For 6 crystals that contain nitrogen, the table gives the formation energy, transverse speed of sound and longitudinal speed of sound that LDA calculations in CP2K yield.

<table>
<tr><th>crystal</th><th>structure</th><th>formation energy (eV/atom)</th><th>transverse speed of sound (km/s)</th><th>longitudinal speed of sound (km/s)</th></tr>
<tr><td>InN</td><td>rock salt</td><td>−0.027</td><td>3.568</td><td>6.24</td></tr>
<tr><td>GaInN2</td><td>P3m1</td><td>−0.429</td><td>3.340</td><td>6.27</td></tr>
<tr><td>Al4P3N</td><td>P-43m</td><td>−0.739</td><td>4.747</td><td>8.38</td></tr>
<tr><td>Ti4CN3</td><td>Pm-3m</td><td>−1.964</td><td>6.479</td><td>10.65</td></tr>
<tr><td>ScN</td><td>P6_3/mmc</td><td>−2.255</td><td>4.390</td><td>8.57</td></tr>
<tr><td>YSc2N3</td><td>Immm</td><td>−2.270</td><td>5.459</td><td>8.93</td></tr>
</table>

Of all entries, InN has the highest formation energy, at −0.027 eV/atom, and YSc2N3 the lowest formation energy, at −2.270 eV/atom. When we move to crystals whose formation energy is higher, the longitudinal speed of sound mostly becomes lower. The tendency does not hold for Ti4CN3 and ScN. Although Ti4CN3 has a higher formation energy (−1.964 eV/atom against −2.255 eV/atom), its longitudinal speed of sound is higher than that of ScN (10.65 km/s against 8.57 km/s).